## Computed minimum direct gap and effective electron mass of crystals that contain hafnium

The table contains 10 crystals that contain hafnium together with their minimum direct gap and effective electron mass, which were calculated with PBE in CP2K.

```
crystal,structure,minimum direct gap (eV),electron mass (mₑ)
Sr2HfTiO6,P4/m,2.713,0.693
Hf3Si3N8,R-3m,1.890,0.501
ZrHfSe4,P4/nbm,0.352,0.541
Hf2GeN4,Pm,1.275,0.416
HfCdCu2O4,C2/m,1.284,0.565
Hf3GeO8,P-43m,4.398,1.624
ZrHfS4,P4/nbm,0.822,0.557
HfTiO4,Pmmn,2.245,0.961
ZrHfGe2O8,C222,2.683,0.566
HfCd2O4,Pbam,1.387,0.238
```

The minimum direct gap ranged from 0.352 eV for ZrHfSe4 to 4.398 eV for Hf3GeO8. I found that a larger effective electron mass usually went together with a larger minimum direct gap. An exception to this was ZrHfSe4: its effective electron mass (0.541 mₑ) was larger than that of HfCd2O4 (0.238 mₑ), but its minimum direct gap (0.352 eV) was smaller than that of HfCd2O4 (1.387 eV). A second departure from the tendency appeared for HfCdCu2O4 against Hf3Si3N8. The larger effective electron mass belonged to HfCdCu2O4 (0.565 mₑ, compared with 0.501 mₑ for Hf3Si3N8), but the minimum direct gap we calculated for HfCdCu2O4 (1.284 eV) is smaller than that for Hf3Si3N8 (1.890 eV). ZrHfS4 and ZrHfGe2O8 had almost the same effective electron mass (0.557 mₑ and 0.566 mₑ), but their minimum direct gap differed clearly, at 0.822 eV and 2.683 eV.